Here we summarize PET-OMat-S calculations in UPET of the volume per atom, formation energy and bulk modulus for 10 crystals of space group Pmmm. The mean atomic mass is not a result of the calculations. It follows directly from the formula.

| crystal | volume per atom (Å³) | formation energy (eV/atom) | bulk modulus (GPa) | mean atomic mass (u) |
|---|---|---|---|---|
| Cr3GaB4 | 8.82 | −0.3392 | 216.65 | 33.6 |
| VCoSi2 | 11.83 | −0.3412 | 181.37 | 41.5 |
| Fe2Co2Ni2PdPt | 12.35 | −0.0896 | 180.95 | 81.1 |
| MnCoNi5Pt | 11.73 | −0.0712 | 180.11 | 75.3 |
| Mn2FeCoNi12 | 11.12 | −0.0801 | 174.99 | 58.1 |
| FeCo2Pd | 12.33 | 0.0526 | 147.18 | 70.0 |
| Fe2Ni2Pt3Ir | 13.53 | −0.1569 | 139.99 | 125.8 |
| Mn2Al4GaNi | 13.68 | −0.2599 | 116.37 | 43.3 |
| Cd2Sn2TeSe3 | 27.06 | −0.3897 | 47.76 | 103.3 |
| Na2In3Pb3 | 28.32 | −0.1126 | 30.46 | 126.5 |

Of all the crystals listed, Cr3GaB4 has the highest bulk modulus (216.65 GPa) and Na2In3Pb3 the lowest (30.46 GPa). As a rule, the bulk modulus is lower where the volume per atom is larger, with some exceptions. One exception is VCoSi2, with a volume per atom of 11.83 Å³ and a bulk modulus of 181.37 GPa, compared with Mn2FeCoNi12, with a volume per atom of 11.12 Å³ and a bulk modulus of 174.99 GPa. Its volume per atom is larger, but its bulk modulus is higher. The 5 crystals that contain cobalt have a mean bulk modulus of 172.92 GPa, and the others one of 110.25 GPa.